Here 11 crystals that contain titanium are listed with band gaps. These values were calculated in SIESTA with PBE+U. The structures used here come from an earlier relaxation with PBEsol. No calculation enters the mean atomic mass. It is fixed by the composition.

| crystal | mean atomic mass (u) | band gap (eV) |
|---|---|---|
| Mg2TiO4 (P-3m1) | 22.92 | 4.5 |
| Na2TiO3 (Immm) | 23.64 | 1.8 |
| TiO2 (P4_2/nmc) | 26.62 | 2.8 |
| TiO2 (rutile) | 26.62 | 2.2 |
| TiO2 (Pbcn) | 26.62 | 3.0 |
| ZrTiO4 (P2_1/m) | 33.85 | 3.7 |
| HfTi3O8 (Cm) | 37.51 | 2.7 |
| Sr2ZrTiO6 (I4/m) | 41.03 | 3.0 |
| BaTiO3 (P4mm) | 46.64 | 2.2 |
| BaTiO3 (R3m) | 46.64 | 2.6 |
| HfTiO4 (P2_12_12) | 48.39 | 3.2 |

Sorting the table by the mean atomic mass does not bring the band gaps into any clear order. Of the crystals in the table, Mg2TiO4 has the largest band gap, at 4.5 eV. The smallest band gap belongs to Na2TiO3, at 1.8 eV.